## Net spin moment per atom and surface energy for films with (001) faces

Here we collect 7 films with (001) faces. For each one the table gives the net spin moment per atom and surface energy, calculated with LDA using SIESTA 5.4.2.

```
crystal       crystal structure    film  net moment per atom (μB)  surface energy (J/m²)
CrGeTe2(001)               Pnnm   4.0 Å                      1.00                    0.4
Sr2CrO4(001)             I4/mmm   6.3 Å                      0.26                    0.9
Co3Se4(001)                C2/m  10.6 Å                      0.00                    1.4
VO2(001)               P4_2/mnm   5.6 Å                      0.31                    1.7
MnAu2(001)               I4/mmm   4.3 Å                      1.44                    2.0
FeNi4(001)                 Immm   6.1 Å                      1.01                    3.4
Fe4Co(001)               I4/mmm  14.1 Å                      2.29                    3.6
```

If you compare pairs of crystals, the one with the higher surface energy mostly also has the larger net spin moment per atom. The tendency does not hold for Co3Se4(001) and CrGeTe2(001). The surface energy of Co3Se4(001) is 1.4 J/m² and that of CrGeTe2(001) is 0.4 J/m², but the net spin moment per atom of Co3Se4(001) (0.00 μB) is smaller than that of CrGeTe2(001) (1.00 μB). Among these crystals, Fe4Co(001) has the largest net spin moment per atom (2.29 μB) and Co3Se4(001) the smallest (0.00 μB).